This table collects calculated effective hole mass, band gap and effective electron mass for 6 crystals of three elements, obtained with M11-L in VASP. The crystal structures had been relaxed with r2SCAN before these calculations.

```
crystal  structure  hole mass (mₑ)  band gap (eV)  electron mass (mₑ)
GaBP2           Cm             0.3          1.425                0.35
HfGe5N8       R-3m             0.4          0.936                0.15
Ge2PN3        P2_1             0.6          0.853                0.65
SiGe5N8       R-3m             0.9          2.457                0.40
Si2PN3        P2_1             0.9          2.498                0.60
Hf2CN4       P-3m1             1.3          2.759                0.89
```

The effective electron mass ranges from 0.15 mₑ for HfGe5N8 to 0.89 mₑ for Hf2CN4. The effective electron mass and the effective hole mass tend to rise together: a larger effective electron mass usually goes with a larger effective hole mass. Ge2PN3 and SiGe5N8 break the pattern. The effective electron mass is 0.65 mₑ for Ge2PN3 and 0.40 mₑ for SiGe5N8, yet the effective hole mass of Ge2PN3, 0.6 mₑ, is smaller than the 0.9 mₑ of SiGe5N8.